For 8 point defects in crystals that contain silicon, the maximum gap near the Fermi level and maximum atomic spin moment were calculated with PBE+D3(BJ), using Quantum ESPRESSO 7.5. The results are given in the table below. All calculations use crystal structures that had previously been relaxed with PBE.

```
crystal   crystal structure                             defect  max. gap near the Fermi level (eV)  max. spin moment of an atom (μB)
SiGeO4                  I-4         Sb-doped, cell of 30 atoms                               2.399                             0.125
Si5GeN8                  Pm                            12.5% O                               1.541                             0.193
Si2GeN4               I-42d   N interstitial, cell of 29 atoms                               1.127                             0.222
SiS2                  I-42d                             25% As                               1.314                             0.306
Si3N4                P6_3/m          C-doped, cell of 42 atoms                               2.660                             0.384
SiC                  P6_3mc                           16.7% Sb                               0.536                             0.405
SiO2                 P6_322  Cu interstitial, cell of 37 atoms                               1.718                             0.422
Si3Ge3N8                 R3          C-doped, cell of 28 atoms                               1.407                             0.424
```

The maximum atomic spin moment and the maximum gap near the Fermi level show no clear relation in this table. The 4 crystals that contain germanium have a mean maximum atomic spin moment of 0.241 μB, while the others have a mean of 0.379 μB. Of all crystals listed, C-doped Si3Ge3N8 has the largest maximum atomic spin moment (0.424 μB), while Sb-doped SiGeO4 has the smallest (0.125 μB).